This entry lists 12 crystals of four elements together with their mean nearest-neighbour distances, which I obtained from PBEsol calculations in Quantum ESPRESSO. Unlike the other columns, the mean atomic mass needs no calculation, since the formula fixes it.

```
crystal            mean atomic mass (u)  mean nearest-neighbour distance (Å)
Cs2Ge2Br3Cl3 (Cm)                  75.7                               2.7509
Al4GaInSb6 (P3m1)                  85.3                               2.6678
AlIn2SbAs2 (Imm2)                  88.0                               2.5984
Ti2AlCo2Ir (Amm2)                  72.1                               2.5206
Ga4SbAs2P (Pmm2)                   72.7                               2.4538
AlAs2P2N (P3m1)                    42.1                               2.2561
Nb2VCN2 (P3m1)                     46.1                               2.1557
Ti2NbCN2 (P-3m1)                   38.1                               2.1380
Si3Ge2Sn2C3 (R3m)                  50.3                               2.0954
BaHfTi2O6 (I-42m)                  50.8                               2.0879
Cu4SeSO2 (P2)                      49.7                               2.0379
CsNaBeF4 (P6_3)                    34.4                               1.8618
```

Of all entries, Cs2Ge2Br3Cl3 comes out with the largest mean nearest-neighbour distance (2.7509 Å), while CsNaBeF4 has the smallest (1.8618 Å). There is a tendency for the mean nearest-neighbour distance to be larger in crystals whose mean atomic mass is higher, but it does not hold for every pair. BaHfTi2O6 does not fit this: its mean atomic mass is higher than that of AlAs2P2N (50.8 u against 42.1 u), yet its mean nearest-neighbour distance is smaller (2.0879 Å against 2.2561 Å). Some of these crystals exist only on paper, and calculations like these do not show which of them can be made.